## Crystals of three elements: densities of states near the Fermi level

Calculation setup: optB88-vdW, code SIESTA 5.4.2. The table gives densities of states near the Fermi level for 13 crystals of three elements. All calculations use structures relaxed previously with PBE. The mean atomic mass is not a calculated result. It follows directly from the formula.

```
crystal,structure,mean atomic mass (u),DOS within 0.2 eV of the Fermi level (states/eV per atom)
Rh6GePb,P-6m2,112.2,0.86
TiAgPd2,Pmmn,92.1,0.62
W3MoN4,Pmm2,87.9,0.52
TiTa2C3,P-3m1,74.3,0.31
SrCo2As2,I4/mmm,71.1,1.02
Ta2NbSi6,C222,69.3,0.35
Si4GePb,P3m1,65.4,0.11
TiTa2Si6,C222,64.3,0.25
AlNi2As,Pmc2_1,54.8,0.39
NiMoP2,P6_3/mmc,54.1,0.31
Zr3CN2,Immm,52.3,0.29
Zr2TiC3,P-3m1,44.4,0.15
Co2NiSi6,I4/mmm,38.3,0.26
```

The highest density of states near the Fermi level in the table belongs to SrCo2As2 (1.02 states/eV per atom), the lowest to Si4GePb (0.11 states/eV per atom). There is a positive tendency between density of states near the Fermi level and mean atomic mass. Where the density of states near the Fermi level is higher, the mean atomic mass is mostly higher too. Zr3CN2 goes against this: its density of states near the Fermi level is higher than that of Si4GePb (0.29 states/eV per atom against 0.11 states/eV per atom), yet its mean atomic mass is lower (52.3 u against 65.4 u). For the 4 entries that contain silicon, the average density of states near the Fermi level comes to 0.24 states/eV per atom, and for the remainder to 0.50 states/eV per atom.